This exercise uses 8 crystals that contain silicon. Their density, mean nearest-neighbour distance and effective electron mass come from calculations with r2SCAN in VASP 6.6.1.

| crystal | structure | density (g/cm³) | mean nearest-neighbour distance (Å) | electron mass (mₑ) |
|---|---|---|---|---|
| Sr2Si | Pnma | 3.367 | 3.204 | 0.25 |
| Si14GeSn | P-42m | 2.880 | 2.379 | 0.27 |
| MgCu2SiSe4 | Pmn2_1 | 4.685 | 2.356 | 0.17 |
| SiGe2Sn3N8 | Pm | 5.397 | 1.861 | 0.21 |
| ZrHfSi2O8 | Amm2 | 5.642 | 1.854 | 0.41 |
| Si3SnO8 | P2 | 5.289 | 1.778 | 0.38 |
| HfSiO4 | P2 | 4.064 | 1.702 | 0.61 |
| SiCO4 | P321 | 2.552 | 1.472 | 0.65 |

- Sort the crystals by mean nearest-neighbour distance. The effective electron mass then mostly falls. So a larger mean nearest-neighbour distance tends to mean a smaller effective electron mass.
- The trend fails for Sr2Si and MgCu2SiSe4. Their mean nearest-neighbour distance values are 3.204 Å and 2.356 Å. Their effective electron mass values are 0.25 mₑ and 0.17 mₑ. The effective electron mass of Sr2Si is larger, although its mean nearest-neighbour distance is larger.
- The mean nearest-neighbour distance of SiGe2Sn3N8 is 1.861 Å, close to the 1.854 Å of ZrHfSi2O8. The effective electron mass, however, is 0.21 mₑ for SiGe2Sn3N8 and 0.41 mₑ for ZrHfSi2O8.
- SiCO4 has the largest effective electron mass in the table, 0.65 mₑ. The smallest effective electron mass belongs to MgCu2SiSe4, with 0.17 mₑ.